## Crystals that contain oxygen: electronic permittivity and band gap

The table lists electronic permittivity and band gap for 9 crystals that contain oxygen, calculated at the HLE16 level with VASP 6.6.1. The underlying crystal structures were obtained by relaxation with HSE06. Mean atomic masses are taken from the formulas rather than computed.

| crystal | structure | mean atomic mass (u) | electronic relative permittivity | band gap (eV) |
|---|---|---|---|---|
| BaCa3Sb2O | I4mm | 73.9 | 7.49 | 1.40 |
| BaSr2CaSb2O | I4mm | 87.5 | 7.19 | 1.54 |
| BaSr3Sb2O | I4mm | 94.2 | 6.92 | 1.55 |
| BaPb3O4 | I4mm | 102.9 | 4.05 | 3.07 |
| Zn2GeSnO6 | R3 | 41.8 | 3.63 | 3.10 |
| BaCaScTaO6 | F-43m | 49.9 | 4.54 | 3.24 |
| Ca2ScTaO6 | Fm-3m | 40.2 | 4.42 | 3.30 |
| Zn2SiSnO6 | R3 | 37.4 | 3.47 | 3.58 |
| Li6PIO5 | F-43m | 21.5 | 2.60 | 6.66 |

Where the electronic permittivity is higher, the band gap is usually smaller. Counter to this, the band gap of BaCaScTaO6 (3.24 eV) is larger than that of BaPb3O4 (3.07 eV), although BaCaScTaO6 has the higher electronic permittivity (4.54 against 4.05).

Ca2ScTaO6 and Zn2GeSnO6 also deviate, since Ca2ScTaO6 has the higher electronic permittivity (4.42 vs. 3.63) but the larger band gap (3.30 eV vs. 3.10 eV). The 3 crystals that contain antimony have a mean electronic permittivity of 7.20, against 3.79 for the rest.